Band gaps for a set of crystals that contain palladium

Listed below are 7 crystals that contain palladium together with their band gaps, as calculated in GPAW at the GLLB-SC level. Note for reference: the atomic positions and cells were relaxed with r2SCAN before these calculations were run. Unlike the other columns, the mean atomic mass is fixed by the formula and was not computed.

| crystal | band gap (eV) | mean atomic mass (u) |
|---|---|---|
| K2PdCl4 (P4/mmm) | 3.0 | 47 |
| Na2PdC2 (P-3m1) | 2.4 | 35 |
| Sr2PdO3 (Immm) | 1.0 | 55 |
| CsRbPdIBr5 (Imm2) | 0.8 | 95 |
| TiPdSn (half-Heusler) | 0.6 | 91 |
| ZrTiPd2Sn2 (P-4m2) | 0.5 | 98 |
| ZrPdSn (half-Heusler) | 0.5 | 105 |

There is a tendency, rather than a strict rule, for a larger band gap to accompany a lower mean atomic mass. Compare K2PdCl4 with Na2PdC2. The band gap is 3.0 eV for K2PdCl4 and 2.4 eV for Na2PdC2, so K2PdCl4 has the larger band gap, but its mean atomic mass is higher: 47 u against 35 u. Of the crystals in the table, 3 contain tin. Their band gap averages 0.5 eV, against 1.8 eV for the others.